The mean nearest-neighbour distance, minimum direct gap and density of crystals of space group Fm-3m that contain fluorine

The mean nearest-neighbour distance, minimum direct gap and density of 18 crystals of space group Fm-3m that contain fluorine are given in the table below. None of these values is measured: each was calculated with PBEsol in VASP 6.6.1.

```
crystal	mean nearest-neighbour distance (Å)	minimum direct gap (eV)	density (g/cm³)
ScInAg2F6	2.2420	0.33	5.19
Cs2AuAsF6	2.3182	1.48	5.89
Rb2NiF6	2.0550	1.72	3.86
ScInTl2F6	2.3009	2.23	6.12
CsTlF3	2.4595	2.43	6.07
Na2LiTlF6	2.1684	3.38	4.46
SbF3	2.4204	3.50	6.80
CaPbF6	2.0957	3.63	3.74
BiF3	2.4648	4.23	9.58
Na3InF6	2.2580	4.81	3.27
Li3InF6	2.1211	4.95	3.28
Cs2NaBiF6	2.4607	5.16	5.32
Rb2SnF6	2.2319	5.53	4.02
Cs2SnF6	2.2654	5.68	4.38
Cs2GeF6	2.1242	6.29	4.23
Cs2SiF6	2.0342	7.23	3.94
CaHfF6	2.0225	7.54	3.63
Li6MgF8	1.9916	8.44	2.67
```

Of the crystals in the table, BiF3 has the highest density (9.58 g/cm³) and Li6MgF8 has the lowest density (2.67 g/cm³). In most cases a higher density goes with a larger mean nearest-neighbour distance.

Cs2SiF6 and Na3InF6 are a case where the tendency fails, since Cs2SiF6 has the higher density (3.94 g/cm³ compared with 3.27 g/cm³) but a mean nearest-neighbour distance that is smaller (2.0342 Å compared with 2.2580 Å). For Cs2SiF6 3.94 g/cm³, Cs2GeF6 4.23 g/cm³, Cs2SnF6 4.38 g/cm³, where one element moves down a group, each step gives a higher value of the density. Averaged over the 3 crystals that contain lithium, the density is 3.47 g/cm³, compared with 5.07 g/cm³ for the rest.